### Longitudinal speed of sound and Young's modulus across crystals that contain selenium

For 10 crystals that contain selenium, we calculated the longitudinal speed of sound and Young's modulus. The calculations used PBEsol and were carried out in VASP.

```
crystal              longitudinal speed of sound (km/s)  Young's modulus (GPa)
MgZn2Se3 (Imm2)                                    4.38                   59.3
Mg2SeS (Cm)                                        5.22                   43.8
TlAgSe (Pnma)                                      2.80                   38.9
Ca4SeO3 (Pm-3m)                                    6.75                  140.0
Na4Ag4Te2SeS (I4mm)                                3.28                   41.5
ZnCd3Se3S (Amm2)                                   3.85                   48.9
Zn4TeSeS2 (P3m1)                                   4.56                   75.3
Cd4Se3S (P-4m2)                                    3.72                   43.2
ZnCdSe2 (Pmc2_1)                                   3.92                   54.4
CaPbSe2 (R-3m)                                     3.87                   75.8
```

In most cases, the crystals with the higher Young's modulus also show the higher longitudinal speed of sound. CaPbSe2 and Mg2SeS break the pattern. The Young's modulus of CaPbSe2, 75.8 GPa, is higher than the 43.8 GPa of Mg2SeS. Even so, its longitudinal speed of sound is lower: 3.87 km/s against 5.22 km/s. At the top of the Young's modulus scale sits Ca4SeO3, with 140.0 GPa. At the bottom sits TlAgSe, with 38.9 GPa.